Computed band gap, ionisation energy and electron affinity of films that contain lithium

I ran PBEsol calculations in CP2K 2026.2 for 13 films that contain lithium, and the table gives the resulting band gap, ionisation energy and electron affinity. The geometries used here come from an earlier relaxation with r2SCAN.

| crystal | crystal structure | film | band gap (eV) | ionisation energy (eV) | electron affinity (eV) |
|---|---|---|---|---|---|
| Ba2Li2CS(11-20) | P-6m2 | 6.2 Å | 0.279 | 2.44 | 2.162 |
| Li5NCl2(11-20) | R-3m | 3.6 Å | 1.307 | 3.29 | 1.987 |
| Li4PH(001) | I4_1/a | 12.1 Å | 1.307 | 3.39 | 2.081 |
| LiBC(11-20) | P6_3/mmc | 8.2 Å | 1.125 | 4.68 | 3.555 |
| Li5AlO4(010) | Pmmn | 9.6 Å | 3.254 | 4.91 | 1.657 |
| Li2CN2(100) | I4/mmm | 7.3 Å | 3.721 | 5.05 | 1.326 |
| Li2MgZrO4(100) | I-4m2 | 4.2 Å | 4.052 | 5.50 | 1.450 |
| Li2SiO3(110) | Cmc2_1 | 4.7 Å | 3.857 | 5.61 | 1.752 |
| LiGaPb2O6(10-10) | P-31m | 9.3 Å | 0.438 | 6.14 | 5.703 |
| LiHC2O2(010) | P-1 | 14.1 Å | 2.956 | 6.25 | 3.298 |
| LiNbO3(11-20) | R3c | 5.1 Å | 3.596 | 6.39 | 2.799 |
| LiBO2(010) | P2_1/c | 8.7 Å | 5.330 | 6.44 | 1.115 |
| LiSbO3(11-20) | R-3 | 5.2 Å | 1.906 | 7.10 | 5.192 |

Crystals with a larger band gap tend to have a smaller electron affinity, although the trend is not strict. Compare LiSbO3(11-20) with Ba2Li2CS(11-20). The band gap is 1.906 eV for LiSbO3(11-20) and 0.279 eV for Ba2Li2CS(11-20), so it is larger for LiSbO3(11-20), yet the electron affinity of LiSbO3(11-20), 5.192 eV, is larger than the 2.162 eV of Ba2Li2CS(11-20). Likewise, LiNbO3(11-20) has a larger band gap than Li5NCl2(11-20) (3.596 eV compared with 1.307 eV), while the electron affinity of LiNbO3(11-20), 2.799 eV, is larger than the 1.987 eV found for Li5NCl2(11-20).